For this table I ran Quantum ESPRESSO 7.5 with LDA on 13 crystals of space group Pmmm and took their maximum atomic spin moments from the output. Before these calculations I had relaxed the crystal structures with PBEsol. The column with the mean atomic mass is taken from the formula, not from the calculations.

```
crystal     max. spin moment of an atom (μB)  mean atomic mass (u)
Mn2Ni4AuPd                               3.3                  81.0
MnFeNiPd                                 3.0                  69.0
AlFePtRh                                 3.0                  95.2
FeCoPdPt                                 3.0                 104.1
AlFePdRh                                 2.9                  73.0
MnFeNiPt                                 2.9                  91.1
FeCoNiPt                                 2.8                  92.1
Mn3Co2Ni7                                2.6                  57.8
MnCoNi2                                  2.6                  57.8
MnFeNi2                                  2.3                  57.0
MnFeCoNi                                 1.6                  57.1
TaNbCr4C6                                1.1                  46.2
Ti2NbVO8                                 1.0                  30.6
```

The maximum atomic spin moment ranges from 1.0 μB for Ti2NbVO8 up to 3.3 μB for Mn2Ni4AuPd. I see a general trend: a larger maximum atomic spin moment usually comes with a higher mean atomic mass.

An exception I noticed is MnFeNiPd: its maximum atomic spin moment of 3.0 μB is above the 2.8 μB of FeCoNiPt, but its mean atomic mass, 69.0 u, is lower than the 92.1 u I get for FeCoNiPt. For the 4 crystals that contain palladium I get a mean maximum atomic spin moment of 3.0 μB, against 2.2 μB for all the others.